Here are 13 crystals of space group P-62m, each with its bulk modulus and volume per atom as calculated using PBEsol in VASP.

| crystal | bulk modulus (GPa) | volume per atom (Å³) |
|---|---|---|
| SrSb | 35 | 35.977 |
| SrAs | 44 | 29.955 |
| BaNaP | 36 | 27.785 |
| SrP | 49 | 27.525 |
| NaSrP | 41 | 24.746 |
| Al6Sb5As | 69 | 22.266 |
| LiMg2 | 30 | 21.314 |
| ScPdSi | 145 | 16.008 |
| PdPtSi | 224 | 14.190 |
| Ru2Si | 272 | 13.246 |
| Ti3Co3Si2Ge | 196 | 12.834 |
| Cu2Si | 153 | 11.978 |
| MgBe9Ga2 | 86 | 11.082 |

The bulk modulus spans the range from 30 GPa for LiMg2 to 272 GPa for Ru2Si. On the whole, crystals with a higher bulk modulus have a smaller volume per atom, though the rule is not strict. The comparison of SrAs with LiMg2 goes against the trend. With 44 GPa to 30 GPa, SrAs has the higher bulk modulus, but with 29.955 Å³ to 21.314 Å³, its volume per atom is the larger of the two. The same thing happens with PdPtSi and MgBe9Ga2, whose bulk moduli are 224 GPa and 86 GPa respectively. Despite the higher bulk modulus, PdPtSi ends up with a volume per atom of 14.190 Å³, which is larger than the 11.082 Å³ of MgBe9Ga2. Moving one element down its group, the bulk modulus falls at every step: SrP 49 GPa, SrAs 44 GPa, SrSb 35 GPa.